## Computed volume per atom, formation energy and maximum zone-centre phonon frequency without LO shift for crystals of the Cu3Au type

For 12 crystals of the Cu3Au type, we calculated the volume per atom, formation energy and maximum zone-centre phonon frequency without LO shift with PET-MAD-S 1.6, using UPET. The results are collected in the table below. The mean atomic mass is not produced by the calculations but is fixed by the formula.

| crystal | volume per atom (Å³) | formation energy (eV/atom) | max. phonon at Γ, no LO shift (cm⁻¹) | mean atomic mass (u) |
|---|---|---|---|---|
| LaIn3 | 26.59 | -0.60 | 128.36 | 120.8 |
| SrIn3 | 27.86 | -0.39 | 142.83 | 108.0 |
| Au3Pt | 17.15 | 0.02 | 145.91 | 196.5 |
| NaSn3 | 26.08 | -0.07 | 180.53 | 94.8 |
| CaIn3 | 25.55 | -0.41 | 181.03 | 96.1 |
| Ti3Sn | 17.97 | -0.32 | 253.93 | 65.6 |
| NbW3 | 16.69 | 0.55 | 257.76 | 161.1 |
| Al3Ag | 16.09 | 0.01 | 310.57 | 47.2 |
| TiAl3 | 15.51 | -0.41 | 363.34 | 32.2 |
| Al3Cu | 14.51 | -0.06 | 363.93 | 36.1 |
| Al3Rh | 14.01 | -0.54 | 392.11 | 46.0 |
| LiAl3 | 16.00 | -0.08 | 395.38 | 22.0 |

The volume per atom ranges from 14.01 Å³ for Al3Rh to 27.86 Å³ for SrIn3. Broadly, where the maximum zone-centre phonon frequency without LO shift is higher, the volume per atom is smaller.

One exception is given by CaIn3 and Au3Pt: the maximum zone-centre phonon frequency without LO shift is higher for CaIn3 (181.03 cm⁻¹) than for Au3Pt (145.91 cm⁻¹), while the volume per atom is larger for CaIn3 (25.55 Å³) than for Au3Pt (17.15 Å³). Averaged over the 3 crystals that contain indium, the volume per atom is 26.67 Å³. For the remaining crystals it is 17.11 Å³.